Calculated density and mean nearest-neighbour distance of crystals that contain osmium

For this report I calculated the density and mean nearest-neighbour distance of 8 crystals that contain osmium, using PET-OMAD-S in UPET 0.3.1, and the results are gathered in the table below. The mean atomic mass was not calculated but simply worked out from each formula.

```
crystal   structure  density (g/cm³)  mean nearest-neighbour distance (Å)  mean atomic mass (u)
Ca2OsH6       Fm-3m             5.03                                 1.90                    31
Sr2OsH6       Fm-3m             5.74                                 1.94                    41
Al8RuOs3       Immm             8.93                                 2.59                    74
OsSb2          Pnnm            11.31                                 2.62                   145
OsO2         rutile            11.70                                 1.94                    74
Al4RuOs3      Im-3m            12.13                                 2.59                    97
OsSi      NiAs type            12.61                                 2.43                   109
HfOsSi        P-62m            14.26                                 2.56                   132
```

On the whole, crystals with a higher density also have a higher mean atomic mass, although the pattern is not perfect. One exception concerns Al4RuOs3 and OsSb2. The density is higher for Al4RuOs3 (12.13 g/cm³) than for OsSb2 (11.31 g/cm³), while the mean atomic mass of Al4RuOs3, at 97 u, is lower than that of OsSb2, at 145 u. The volume per atom of OsSb2 is 21.232 Å³, whereas that of Al4RuOs3 is 13.344 Å³. This is why OsSb2 is less dense even though its atoms are heavier, as density is simply the mean atomic mass divided by the volume per atom. The density ranges from 5.03 g/cm³ for Ca2OsH6 up to 14.26 g/cm³ for HfOsSi.